# Calculated minimum direct gaps for a set of crystals that contain sulfur

VASP calculations with HSE06 give the minimum direct gaps of the 10 crystals that contain sulfur listed here. Structures were relaxed beforehand with rVV10. The mean atomic mass is not a calculated result but follows from the formula.

| crystal | structure | minimum direct gap (eV) | mean atomic mass (u) |
|---|---|---|---|
| MoS3 | P2_1/m | 1.2 | 48.0 |
| AlGaS2Br2 | Pmm2 | 2.5 | 53.4 |
| Mo4TeS7 | P3m1 | 1.0 | 61.3 |
| GeSnS2 | Pmc2_1 | 1.9 | 63.9 |
| W3MoS8 | P-6m2 | 1.8 | 75.3 |
| ZnPbS2 | P3m1 | 2.2 | 84.2 |
| W4TeS7 | P3m1 | 1.1 | 90.6 |
| PbAs2Te2S2 | R-3m | 0.7 | 96.6 |
| PbSb2Te2S2 | R-3m | 0.5 | 110.0 |
| PbBi2Te2S2 | R-3m | 0.7 | 134.9 |

Extremes of minimum direct gap: AlGaS2Br2 at 2.5 eV and PbSb2Te2S2 at 0.5 eV. Mean atomic mass and minimum direct gap tend to move in opposite directions across the table. Counter to this, the minimum direct gap of ZnPbS2 (2.2 eV) is larger than that of MoS3 (1.2 eV), although ZnPbS2 has the higher mean atomic mass (84.2 u against 48.0 u).